### Crystals that contain magnesium compared by Debye temperature, shear modulus and volume per atom

The table lists the Debye temperature, shear modulus and volume per atom of 14 crystals that contain magnesium, all calculated with MACE-MPA-0+D3(BJ) in MACE 0.3.16.

```
crystal                elastic Debye temperature (K)  shear modulus (GPa)  volume per atom (Å³)
Mg2SiGeO6 (R3)                                 798.0                112.8                 9.337
Mg5Zn2O7 (C2/m)                                745.9                104.1                 9.507
Mg4HfSiO8 (F-43m)                              584.8                 72.2                10.567
MgSiO3 (R-3c)                                  644.8                 57.5                10.591
BaMgMnO3 (Imm2)                                433.2                 52.0                14.063
MgSiAs2O8 (Amm2)                               456.1                 38.4                11.516
MgZnSiO4 (I2_12_12_1)                          472.3                 38.2                11.491
Mg2Zn5CdO8 (Pm)                                386.1                 36.4                12.571
CaMg7Si4 (P-43m)                               474.9                 33.2                21.288
MgSc3HfIn3O12 (C2)                             320.5                 27.0                14.530
MgTaVO6 (Amm2)                                 284.1                 18.4                16.210
MgZnCdSe3 (P3m1)                               210.0                 16.1                25.864
MgCd2Te2Se (Cm)                                165.5                 12.4                32.068
MgCd4Te2Se3 (R3m)                              163.4                 12.1                30.826
```

Mg2SiGeO6 reaches the highest shear modulus in the table (112.8 GPa), while MgCd4Te2Se3 has the lowest (12.1 GPa). As the volume per atom grows, the shear modulus tends to fall, though not in every case. An exception appears between BaMgMnO3 (volume per atom 14.063 Å³, shear modulus 52.0 GPa) and MgZnSiO4 (volume per atom 11.491 Å³, shear modulus 38.2 GPa). The volume per atom is larger for BaMgMnO3, but its shear modulus is higher. Crystals that contain selenium (3 in the table) reach a mean shear modulus of 13.5 GPa, compared with 53.7 GPa for the rest.